Minimum optical phonon frequency and effective electron mass of crystals that contain nitrogen

Each row is one of 9 crystals that contain nitrogen. The minimum optical phonon frequency and effective electron mass come from calculations with PBE. The program was VASP.

```
crystal	structure	min. optical phonon at Γ (cm⁻¹)	electron mass (mₑ)
Si5GeN8	Pm	153	0.46
YSc3InN5	R3m	86	0.36
YSc2AlN4	Cm	167	0.28
YAlN2	R3m	136	0.24
YInN2	P-4m2	131	0.21
Al2Ga2P3N	Pm	82	0.18
YAlGaN3	Imm2	-221	0.18
AlGaIn2N4	Cm	92	0.11
YGa2N3	Immm	-259	0.10
```

Compare the effective electron mass with the minimum optical phonon frequency. In most cases the crystal whose effective electron mass is larger also has the higher minimum optical phonon frequency. Compare YSc3InN5 and YAlN2. YSc3InN5 has the larger effective electron mass, 0.36 mₑ against 0.24 mₑ. But its minimum optical phonon frequency, 86 cm⁻¹, is lower than the 136 cm⁻¹ of YAlN2. For the 4 crystals that contain gallium, the minimum optical phonon frequency averages −76 cm⁻¹. For all the others it averages 135 cm⁻¹. The minimum optical phonon frequency ranges from −259 cm⁻¹ for YGa2N3 to 167 cm⁻¹ for YSc2AlN4.

In this table, a negative frequency stands for an imaginary one. An imaginary frequency means the structure is not stable in this form.